### Results for crystals that contain aluminium: mean nearest-neighbour distance, density and density of states near the Fermi level

The values below are mean nearest-neighbour distance, density and density of states near the Fermi level of 8 crystals that contain aluminium, computed with PBEsol+U as implemented in VASP 6.6.1. The column for mean atomic mass is derived from the formula alone.

```
crystal,structure,mean nearest-neighbour distance (Å),mean atomic mass (u),density (g/cm³),DOS within 0.2 eV of the Fermi level (states/eV per atom)
ScAl,CsCl type,2.898,36.0,3.189,0.4
TiAl,CsCl type,2.733,37.4,3.953,1.2
VAlSe3,R32,2.534,63.0,5.105,0.1
MnAl,CsCl type,2.524,41.0,5.497,1.0
TiAlBi2O6,P4/mmm,2.069,58.9,8.528,0.3
AlIrBi2O6,P4/mmm,2.063,73.3,10.546,0.3
AlRuBi2O6,P4/mmm,2.050,64.2,9.402,0.4
La2AlRuO6,Fm-3m,2.041,50.2,7.350,0.4
```

Crystals with a higher mean atomic mass mostly have a higher density as well, though not without exception. The tendency does not hold for VAlSe3 and La2AlRuO6. With 63.0 u against 50.2 u, VAlSe3 leads in mean atomic mass, while its density of 5.105 g/cm³ is lower than the 7.350 g/cm³ of La2AlRuO6.

The heavier atoms of VAlSe3 do not make it the denser crystal, because they take up more room (20.48 Å³ per atom against 11.34 Å³ for La2AlRuO6). Since density is mean atomic mass over volume per atom, this difference in volume decides the comparison. A mean density of 8.957 g/cm³ holds for the 4 crystals that contain oxygen, and a mean of 4.436 g/cm³ for all others.